**Calculated density, lattice parameter a, band gap and lattice parameter b across crystals of space group Pc that contain selenium**

Calculations with PBE in VASP supply the density, lattice parameter a, band gap and lattice parameter b of the 8 crystals of space group Pc that contain selenium gathered in the following table.

| crystal | density (g/cm³) | a (Å) | band gap (eV) | b (Å) |
|---|---|---|---|---|
| MgZnCd2Se4 | 4.8 | 6.978 | 1.035 | 8.54 |
| GaAgSeS | 5.0 | 6.880 | 0.478 | 8.35 |
| ZrWSe4 | 7.2 | 6.446 | 0.000 | 6.37 |
| ZrHfSe4 | 6.9 | 6.421 | 0.703 | 6.72 |
| HfWSe4 | 8.3 | 6.407 | 0.000 | 6.37 |
| HfSnSe4 | 7.0 | 6.290 | 0.000 | 6.76 |
| Ru2SnSeS2 | 7.1 | 6.223 | 0.000 | 6.09 |
| Zn3Cd3Te2Se2S2 | 5.2 | 5.993 | 0.642 | 8.54 |

Crystals with a larger lattice parameter b mostly have a lower density. An exception appears with HfWSe4 and Ru2SnSeS2. Although HfWSe4 has the larger lattice parameter b (6.37 Å against 6.09 Å), its density of 8.3 g/cm³ is higher than the 7.1 g/cm³ of Ru2SnSeS2. The 3 crystals that contain hafnium have a mean lattice parameter b of 6.62 Å, the others one of 7.58 Å. Densities from PBE are usually slightly too low, because the volumes it gives are slightly larger than measured.